The table below gives the volume per atom and longitudinal speed of sound of 8 crystals that contain chlorine. All values were calculated with vdW-DF-cx in SIESTA 5.4.2.

```
crystal          structure  volume per atom (Å³)  longitudinal speed of sound (km/s)
LaYCl6                 P-6                24.586                               4.338
KHgCl3    cubic perovskite                28.166                               3.895
LiNbCl6                R-3                22.721                               3.766
K5ICl4                R-3m                33.665                               3.512
CsSnCl3   cubic perovskite                34.788                               3.458
CsRb3Cl4             Im-3m                29.987                               3.443
Cs3RbCl4             Im-3m                31.809                               3.201
Cs3BrCl2              Immm                43.653                               2.541
```

No crystal in the table exceeds the longitudinal speed of sound of LaYCl6, which is 4.338 km/s, and none falls below that of Cs3BrCl2, which is 2.541 km/s. On the whole, a larger volume per atom goes together with a lower longitudinal speed of sound in this table. Compare K5ICl4 with CsRb3Cl4. The volume per atom of K5ICl4 is larger (33.665 Å³ against 29.987 Å³), while its longitudinal speed of sound is higher (3.512 km/s against 3.443 km/s), contrary to the tendency. The 4 crystals that contain caesium have a mean longitudinal speed of sound of 3.161 km/s. For the others, the mean is 3.878 km/s.